Unnamed-code calculations with r2SCAN+SOC gave the minimum optical phonon frequency, lattice parameter c and maximum zone-centre phonon frequency without LO shift of the 6 crystals with the wurtzite structure in the table. The mean atomic mass is not a calculated result but follows from the formula.

```json
[
  {"crystal": "CdTe", "mean atomic mass (u)": 120.00, "min. optical phonon at Γ (cm⁻¹)": 28.22, "c (Å)": 7.597, "max. phonon at Γ, no LO shift (cm⁻¹)": 141.80},
  {"crystal": "CdSe", "mean atomic mass (u)": 95.69, "min. optical phonon at Γ (cm⁻¹)": 33.94, "c (Å)": 7.077, "max. phonon at Γ, no LO shift (cm⁻¹)": 184.02},
  {"crystal": "CdS", "mean atomic mass (u)": 72.23, "min. optical phonon at Γ (cm⁻¹)": 42.39, "c (Å)": 6.764, "max. phonon at Γ, no LO shift (cm⁻¹)": 295.45},
  {"crystal": "InN", "mean atomic mass (u)": 64.41, "min. optical phonon at Γ (cm⁻¹)": 86.79, "c (Å)": 5.721, "max. phonon at Γ, no LO shift (cm⁻¹)": 573.27},
  {"crystal": "GaN", "mean atomic mass (u)": 41.87, "min. optical phonon at Γ (cm⁻¹)": 142.40, "c (Å)": 5.184, "max. phonon at Γ, no LO shift (cm⁻¹)": 696.89},
  {"crystal": "BN", "mean atomic mass (u)": 12.41, "min. optical phonon at Γ (cm⁻¹)": 487.24, "c (Å)": 4.208, "max. phonon at Γ, no LO shift (cm⁻¹)": 1144.86}
]
```

Ranking by minimum optical phonon frequency gives the exact reverse of the ranking by lattice parameter c, with no exceptions. The lattice parameter c is largest for CdTe (7.597 Å) and smallest for BN (4.208 Å).